## Computed electron affinity, ionisation energy and band gap for a set of films with (110) faces

This table collects the electron affinity, ionisation energy and band gap of 8 films with (110) faces. The values come from LDA calculations carried out in PySCF. The crystal structures were relaxed beforehand with r2SCAN.

| crystal | crystal structure | film | electron affinity (eV) | ionisation energy (eV) | band gap (eV) |
|---|---|---|---|---|---|
| SrH2(110) | fluorite | 8.3 Å | 2.284 | 3.59 | 1.305 |
| HfSnS4(110) | Imma | 10.3 Å | 5.448 | 6.42 | 0.971 |
| Pb7SeS6(110) | C2/m | 8.3 Å | 3.941 | 5.01 | 1.072 |
| HgSe(110) | zinc blende | 13.0 Å | 5.093 | 5.38 | 0.287 |
| Cd3SeS2(110) | Cmc2_1 | 6.3 Å | 4.305 | 6.15 | 1.842 |
| CdSe(110) | zinc blende | 6.6 Å | 4.439 | 5.83 | 1.392 |
| TlI(110) | CsCl type | 11.9 Å | 4.044 | 5.69 | 1.645 |
| GeO2(110) | I-42d | 5.4 Å | 5.769 | 8.10 | 2.333 |

The ionisation energy and the electron affinity broadly increase together across the table. Cd3SeS2(110) and HgSe(110) depart from this. Cd3SeS2(110) has the higher ionisation energy (6.15 eV against 5.38 eV), yet its electron affinity is smaller (4.305 eV against 5.093 eV). The largest electron affinity in the table belongs to GeO2(110) (5.769 eV), the smallest to SrH2(110) (2.284 eV).